The calculated density, mean nearest-neighbour distance and Poisson's ratio of a set of crystals that contain tin

Using PBEsol in GPAW, we calculated the density, mean nearest-neighbour distance and Poisson's ratio of 7 crystals that contain tin, and the results are collected in the table below. The mean atomic mass in the table is not a calculated result, but follows directly from each formula.

| crystal | structure | density (g/cm³) | mean nearest-neighbour distance (Å) | mean atomic mass (u) | Poisson's ratio |
|---|---|---|---|---|---|
| RbSnI3 | cubic perovskite | 4.182 | 3.33 | 117.0 | 0.31 |
| SnSe | rock salt | 6.249 | 2.97 | 98.8 | 0.27 |
| Hf4Ni4GeSn3 | P-43m | 10.684 | 2.57 | 114.8 | 0.25 |
| SnPb2Te2S | P-3m1 | 7.632 | 3.05 | 136.7 | 0.25 |
| HfSnS4 | I-4 | 4.262 | 2.40 | 70.9 | 0.25 |
| Be2SiSnSb2As2 | P1 | 5.053 | 2.36 | 69.8 | 0.24 |
| K2SnCl6 | Fm-3m | 2.787 | 2.68 | 45.5 | 0.28 |

On the whole, crystals with a higher Poisson's ratio also have a larger mean nearest-neighbour distance, though the rule is not strict. The trend is not without exceptions. The Poisson's ratio of K2SnCl6 is higher than that of SnPb2Te2S, 0.28 compared with 0.25, but the mean nearest-neighbour distance of K2SnCl6 is smaller: 2.68 Å against 3.05 Å. For mean nearest-neighbour distance, RbSnI3 sits at the upper end of the table with 3.33 Å and Be2SiSnSb2As2 at the lower end with 2.36 Å.